**Mean nearest-neighbour distance, electronic permittivity, static permittivity and effective electron mass computed for a set of crystals of three elements**

The mean nearest-neighbour distance, electronic permittivity, static permittivity and effective electron mass of 7 crystals of three elements were computed at the PBEsol level with VASP. The table below collects the results.

```
crystal,structure,mean nearest-neighbour distance (Å),electronic relative permittivity,static relative permittivity,electron mass (mₑ)
TaCoSn,half-Heusler,2.551,21.216,31.0,1.2
Zn2GeO4,spinel,1.879,4.630,12.5,0.2
Si7SnC8,Pm,1.894,7.563,11.1,0.3
AlGa3O6,Cm,1.836,3.853,11.0,0.3
LiSbO3,R-3,2.004,3.610,10.4,0.4
Be4SO3,P-43m,1.750,3.935,9.1,0.4
Al3BiO6,C2,1.775,3.377,8.5,0.6
```

A higher static permittivity generally went together with a larger mean nearest-neighbour distance. Zn2GeO4 was an exception when compared with LiSbO3. Its static permittivity was higher, 12.5 against 10.4, and yet its mean nearest-neighbour distance was smaller, 1.879 Å against 2.004 Å.